## Computed density and volume per atom across crystals of space group Pm

The table lists the density and volume per atom of 10 crystals of space group Pm, calculated with rev-vdW-DF2 in VASP. The mean atomic mass follows from the formula alone and does not come from the calculations.

| crystal | density (g/cm³) | mean atomic mass (u) | volume per atom (Å³) |
|---|---|---|---|
| AlBN2 | 2.865 | 16.45 | 9.534 |
| MgCdSn2O4 | 5.408 | 54.77 | 16.815 |
| MoSn3S8 | 4.423 | 59.05 | 22.166 |
| VMoSn2Se8 | 6.038 | 84.67 | 23.287 |
| Nb4Te5S3 | 6.275 | 92.15 | 24.386 |
| ZrMoTe2Se2 | 6.754 | 100.05 | 24.598 |
| Ga4Tl4Se7S | 6.352 | 105.08 | 27.471 |
| HfPtTeSe3 | 8.559 | 123.01 | 23.865 |
| W4Te3Se5 | 9.281 | 126.08 | 22.559 |
| PtWTe2Se2 | 9.169 | 132.01 | 23.909 |

There is a tendency for the density to be higher where the mean atomic mass is higher. The tendency does not hold for MoSn3S8 and MgCdSn2O4. Although MoSn3S8 has a higher mean atomic mass, 59.05 u compared with 54.77 u, its density of 4.423 g/cm³ is lower than the 5.408 g/cm³ of MgCdSn2O4. Although MoSn3S8 has heavier atoms than MgCdSn2O4, its density is lower. The reason is the volume per atom, which is 22.166 Å³ for MoSn3S8 and 16.815 Å³ for MgCdSn2O4. Density is mean atomic mass over this volume, so the larger volume outweighs the heavier atoms.